Using UPET 0.3.1 and PET-MAD-S 1.6, I worked out the mean nearest-neighbour distance and formation energy of 13 crystals that contain gallium. The results are gathered in the table.

```
crystal            mean nearest-neighbour distance (Å)  formation energy (eV/atom)
ScAlGa2N4 (P-42m)                               1.9443                       -1.15
YSc2Ga3N6 (P3m1)                                2.1935                       -1.11
GaInTeS2 (Imm2)                                 2.4139                       -0.70
AlGa3In2N6 (P31m)                               1.9502                       -0.61
ScGa2InN4 (Imma)                                2.1586                       -0.60
Al4GaAs5 (I-4)                                  2.4583                       -0.58
Al2Ga2As3P (Fmm2)                               2.4091                       -0.55
GaAgSe2 (I-42d)                                 2.4809                       -0.54
GaAlAs2 (Cm)                                    2.4553                       -0.53
Ga5AsP4 (I-4m2)                                 2.3727                       -0.50
Y2GaBSb4 (Pm)                                   2.5662                       -0.42
Ti3Ga4Mo3 (Amm2)                                2.5190                       -0.35
Ga2In3Sb4As (Cm)                                2.6521                       -0.24
```

I see a general tendency for the formation energy to be higher when the mean nearest-neighbour distance is larger. It is a tendency, not a law. Al4GaAs5 and Ga5AsP4 break the pattern. With 2.4583 Å, Al4GaAs5 has the larger mean nearest-neighbour distance (against 2.3727 Å for Ga5AsP4), while its formation energy of -0.58 eV/atom is lower than the -0.50 eV/atom of Ga5AsP4.

Likewise, YSc2Ga3N6 has a larger mean nearest-neighbour distance than AlGa3In2N6 (2.1935 Å and 1.9502 Å), while the formation energy of YSc2Ga3N6, -1.11 eV/atom, is lower than the -0.61 eV/atom of AlGa3In2N6. The mean nearest-neighbour distance barely separates ScAlGa2N4 (1.9443 Å) from AlGa3In2N6 (1.9502 Å). The formation energy does, at -1.15 eV/atom against -0.61 eV/atom.

I should add that calculations of this kind say nothing about whether every one of these crystals can be made. Some exist only on paper.